### Crystals of two elements and their mean nearest-neighbour distance and density

Calculations with r2SCAN in GPAW 26.7.0 gave the mean nearest-neighbour distance and density of 11 crystals of two elements. The table shows the results. The mean atomic mass comes from the chemical formula, not from the calculations.

```
crystal	structure	mean nearest-neighbour distance (Å)	mean atomic mass (u)	density (g/cm³)
RbC8	Fddd	1.6171	20.17	2.5
PdO	P4_2/mmc	2.0388	61.21	8.1
Bi2O3	P-4b2	2.1569	93.19	8.3
CuCl	wurtzite	2.3069	49.50	4.2
TaP	WC type	2.5355	105.96	11.1
TaAl2	fluorite	2.7037	78.30	6.4
Ca2C	antifluorite	2.7162	30.72	2.5
Hf5Ge3	P6_3/mcm	2.7353	138.79	12.1
PtBi2	P31m	2.7855	204.35	12.7
Zr3Sn	Pm-3n	2.8971	98.10	7.3
In3Sn	Fm-3m	3.2585	115.79	7.2
```

There is a trend between the mean atomic mass and the density. Crystals with a higher mean atomic mass mostly show a higher density. In3Sn and Bi2O3 go against this trend. In3Sn has the higher mean atomic mass of the two, 115.79 u against 93.19 u. Yet its density is lower: 7.2 g/cm³ against 8.3 g/cm³. More room per atom explains why In3Sn is less dense than Bi2O3. The volume per atom is 26.6 Å³ for In3Sn and 18.6 Å³ for Bi2O3. This outweighs the heavier atoms of In3Sn.